This table collects our HSE06 results for the degree of spin polarisation near the Fermi level, density of states near the Fermi level and volume per atom of 19 crystals that contain iron. We run all calculations in the unnamed code.

| crystal | structure | degree of spin polarisation (%) | DOS within 0.2 eV of the Fermi level (states/eV per atom) | volume per atom (Å³) |
|---|---|---|---|---|
| FeCo | CsCl type | 76.64 | 0.1 | 11.807 |
| Fe2CoGe | F-43m | 60.96 | 0.6 | 12.109 |
| CaYFe2O5 | P4/mmm | 100.00 | 0.0 | 12.147 |
| Fe7Ni2 | P-31m | 31.40 | 0.3 | 12.344 |
| Fe7Ni | Fm-3m | 58.97 | 0.6 | 12.501 |
| Fe7Co | Fm-3m | 63.50 | 0.7 | 12.639 |
| BaYFe2O5 | P4/mmm | 100.00 | 0.1 | 12.794 |
| Fe3As | P6_3/mmc | 27.94 | 0.3 | 13.098 |
| Fe3As | Pm-3n | 71.74 | 0.2 | 13.129 |
| MnFe7 | Fm-3m | 48.71 | 0.5 | 13.212 |
| GaFe2Pt | F-43m | 49.66 | 0.5 | 13.537 |
| Fe2NiSn | F-43m | 14.61 | 0.2 | 13.692 |
| Fe2NiPt5 | I4/mmm | 36.41 | 0.3 | 14.334 |
| Fe2RuSn | F-43m | 31.68 | 0.5 | 14.514 |
| Fe2IrSn | F-43m | 42.75 | 0.5 | 14.776 |
| Fe2PtSn | F-43m | 27.80 | 0.3 | 15.229 |
| Fe2PtPb | F-43m | 23.30 | 0.3 | 16.156 |
| Sc2Zn4FeGe2 | I4/mmm | 22.91 | 0.3 | 17.390 |
| InFe | P6/mmm | 33.55 | 0.3 | 19.461 |

InFe has the largest volume per atom in the table, 19.461 Å³, and FeCo has the smallest volume per atom, 11.807 Å³. Crystals with a higher degree of spin polarisation near the Fermi level mostly have a smaller volume per atom. InFe and Fe2NiSn go against this tendency: InFe has the higher degree of spin polarisation near the Fermi level (33.55 % against 14.61 %), yet its volume per atom is larger, 19.461 Å³ against 13.692 Å³.